Computed band gap, ionisation energy and electron affinity for a set of films with (010) faces

Here you find 10 films with (010) faces with their band gap, ionisation energy and electron affinity, each calculated with PBEsol in GPAW 26.7.0 with local orbitals. Before these calculations, another method, r2SCAN, relaxed the structures.

| crystal | crystal structure | film | band gap (eV) | ionisation energy (eV) | electron affinity (eV) |
|---|---|---|---|---|---|
| CaH2(010) | Pnma | 5.4 Å | 3.3 | 4.517 | 1.2 |
| ScOF(010) | P2_1/c | 5.1 Å | 2.8 | 3.953 | 1.2 |
| Zn5Te4Se(010) | Cm | 4.2 Å | 2.6 | 5.457 | 2.8 |
| In4AsP3(010) | Cm | 6.3 Å | 1.2 | 5.402 | 4.2 |
| Cd3SeS2(010) | Imm2 | 12.6 Å | 1.2 | 5.855 | 4.6 |
| ZnCd2Te2Se(010) | Imm2 | 8.8 Å | 1.2 | 5.258 | 4.1 |
| Ge6TeSe5(010) | Cm | 11.9 Å | 0.9 | 4.918 | 4.0 |
| Ge2BiSbTe5(010) | Cm | 12.1 Å | 0.7 | 4.527 | 3.9 |
| PbTe(010) | NiAs type | 11.6 Å | 0.4 | 4.606 | 4.2 |
| HfTiS4(010) | Cmmm | 8.4 Å | 0.3 | 6.204 | 5.9 |

Sort the table by band gap, and the electron affinity mostly decreases along it. The tendency breaks for In4AsP3(010) and Ge2BiSbTe5(010). With 1.2 eV against 0.7 eV, the band gap of In4AsP3(010) is larger, yet its electron affinity (4.2 eV) is larger than that of Ge2BiSbTe5(010) (3.9 eV). Another exception appears for Cd3SeS2(010) and Ge6TeSe5(010). The band gap of Cd3SeS2(010) is larger than that of Ge6TeSe5(010), at 1.2 eV versus 0.9 eV, but Cd3SeS2(010) has a larger electron affinity: 4.6 eV compared with 4.0 eV. The band gap is largest for CaH2(010), at 3.3 eV, and smallest for HfTiS4(010), at 0.3 eV.